The table lists the entropy at 298 K, elastic constant C11 and estimated Vickers hardness of 15 crystals of space group P3m1, calculated with PET-OMAD-S in UPET.

| crystal | entropy at 298 K (J/(K·mol of atoms)) | C11 (GPa) | estimated Vickers hardness (GPa) |
|---|---|---|---|
| AlIn2N3 | 19.2 | 238.5 | 9 |
| Si5Ge | 22.2 | 156.5 | 7 |
| Si2Ge | 24.2 | 151.0 | 7 |
| AlGa2P3 | 25.3 | 147.1 | 7 |
| Si5Sn | 24.7 | 132.3 | 6 |
| AlGa2As3 | 32.1 | 121.8 | 6 |
| Si3Sn | 26.7 | 120.5 | 5 |
| Ga2BSb3 | 33.7 | 102.4 | 5 |
| Al3Sb2P | 30.1 | 102.1 | 4 |
| SiSn | 32.6 | 99.8 | 4 |
| AlIn2As3 | 35.9 | 99.2 | 4 |
| Al2BSb3 | 30.2 | 98.2 | 5 |
| Al2InSbP2 | 29.4 | 98.2 | 4 |
| AlGa2Sb3 | 37.2 | 89.8 | 4 |
| In4SbAs3 | 41.2 | 78.9 | 3 |

Among these crystals, the entropy at 298 K is highest for In4SbAs3 (41.2 J/(K·mol of atoms)) and lowest for AlIn2N3 (19.2 J/(K·mol of atoms)). Ordered by entropy at 298 K, the crystals fall roughly into the reverse order of elastic constant C11. One departure from this trend concerns Ga2BSb3 and Al2InSbP2. Although the entropy at 298 K of Ga2BSb3 is higher (33.7 J/(K·mol of atoms) versus 29.4 J/(K·mol of atoms)), its elastic constant C11 is higher (102.4 GPa versus 98.2 GPa). Replacing one element by its heavier group neighbours raises the entropy at 298 K at every step: AlGa2P3 25.3 J/(K·mol of atoms), AlGa2As3 32.1 J/(K·mol of atoms), AlGa2Sb3 37.2 J/(K·mol of atoms).